In this exercise we look at 11 crystals that contain oxygen. For each one, the net spin moment per atom, density, mean nearest-neighbour distance and band gap were calculated with r2SCAN, using the unnamed code.

| crystal | structure | net moment per atom (μB) | density (g/cm³) | mean nearest-neighbour distance (Å) | band gap (eV) |
|---|---|---|---|---|---|
| GdNbO4 | I4_1/a | 1.17 | 6.80 | 1.956 | 4.37 |
| NiMoO4 | Cmcm | 0.33 | 4.84 | 1.807 | 2.14 |
| GaCu4AsO8 | I-4m2 | 0.29 | 5.73 | 1.817 | 0.72 |
| Li2V2MnFeO8 | C2/m | 0.64 | 3.84 | 1.791 | 0.61 |
| Sr2HfRuO6 | P4/mmm | 0.20 | 7.05 | 2.157 | 0.00 |
| FePbO2 | P4/mmm | 0.97 | 8.69 | 2.415 | 0.00 |
| DyAgO2 | I4_1/amd | 1.25 | 8.74 | 2.295 | 0.00 |
| CrWPO | P4/nmm | 0.00 | 7.21 | 2.204 | 0.00 |
| SrReTeO6 | P312 | 0.11 | 6.21 | 2.025 | 0.00 |
| MoSnO4 | I4_1md | 0.33 | 6.55 | 2.022 | 0.00 |
| VPbO2 | R-3m | 0.46 | 8.32 | 2.153 | 0.00 |

In most rows, the density is higher when the mean nearest-neighbour distance is larger. This is a tendency rather than a strict rule. A departure from this is found for SrReTeO6 and GdNbO4. Although the mean nearest-neighbour distance of SrReTeO6 is larger (2.025 Å versus 1.956 Å), its density is lower (6.21 g/cm³ versus 6.80 g/cm³). The largest mean nearest-neighbour distance in the table belongs to FePbO2 (2.415 Å). The smallest belongs to Li2V2MnFeO8 (1.791 Å).